Table entries give the surface energy and mean nearest-neighbour distance for 8 films with (11-20) faces that contain carbon. These values come from PET-OMAD-S calculations carried out in UPET.

\begin{tabular}{lrrrr}
\hline
crystal & crystal structure & film & surface energy (J/m²) & mean nearest-neighbour distance (Å) \\
\hline
SnGeSiC(11-20) & R3m & 7.5 Å & 1.188 & 2.050 \\
HfVWC3(11-20) & P3m1 & 7.8 Å & 3.144 & 2.058 \\
Nb2WCN2(11-20) & P3m1 & 8.8 Å & 3.087 & 2.111 \\
HfTiCN(11-20) & R3m & 4.7 Å & 3.525 & 2.113 \\
Ta2C(11-20) & CdI2 type & 6.2 Å & 3.645 & 2.115 \\
HfNbCN(11-20) & R3m & 4.8 Å & 3.156 & 2.145 \\
GeSn3C2(11-20) & P3m1 & 3.7 Å & 0.811 & 2.161 \\
Si5Ge4C(11-20) & R3m & 5.6 Å & 0.870 & 2.252 \\
\hline
\end{tabular}

The surface energy ranges from 0.811 J/m² for GeSn3C2(11-20) to 3.645 J/m² for Ta2C(11-20). The mean nearest-neighbour distance and the surface energy appear to vary independently of each other within this set. SnGeSiC(11-20) and HfVWC3(11-20) have nearly the same mean nearest-neighbour distance, at 2.050 Å and 2.058 Å. Their surface energies, however, differ clearly: 1.188 J/m² and 3.144 J/m². Averaged over the 3 crystals that contain germanium, the surface energy is 0.956 J/m². The remaining crystals average 3.311 J/m².